# Table of crystals of space group Cm that contain carbon with their density, volume per atom and formation energy

The table lists the density, volume per atom and formation energy of 11 crystals of space group Cm that contain carbon, calculated with optB88-vdW in SIESTA 5.4.2. We take the mean atomic mass from the chemical formula. No calculation is needed for it.

```
crystal      mean atomic mass (u)  density (g/cm³)  volume per atom (Å³)  formation energy (eV/atom)
Hf3Nb3C2N4                   74.5           10.703                11.562                      −1.531
Zr2HfMoC2N2                  63.6            8.457                12.490                      −0.991
Zr2HfMoC4                    63.1            8.121                12.906                      −0.375
Ta3W3C5                     104.9           15.084                11.553                      −0.332
TaNb2W3C5                    88.9           12.492                11.823                      −0.332
Nb3W3C5                      80.9           11.363                11.828                      −0.327
Si3Ge4Sn2C                   62.4            4.646                22.308                       0.254
Si3Ge4SnPbC                  71.3            5.182                22.837                       0.323
Si3Ge4Pb2C                   80.1            5.913                22.501                       0.349
Si4GeC3                      27.6            3.517                13.044                       0.597
GePb4C3                     117.2            8.999                21.623                       0.783
```

Crystals with a higher formation energy mostly have a larger volume per atom as well. The tendency does not hold for GePb4C3 and Si3Ge4SnPbC. Although GePb4C3 has a higher formation energy (0.783 eV/atom against 0.323 eV/atom), its volume per atom is smaller than that of Si3Ge4SnPbC (21.623 Å³ against 22.837 Å³). The 3 crystals that contain hafnium have a mean formation energy of −0.966 eV/atom, the others a mean of 0.164 eV/atom.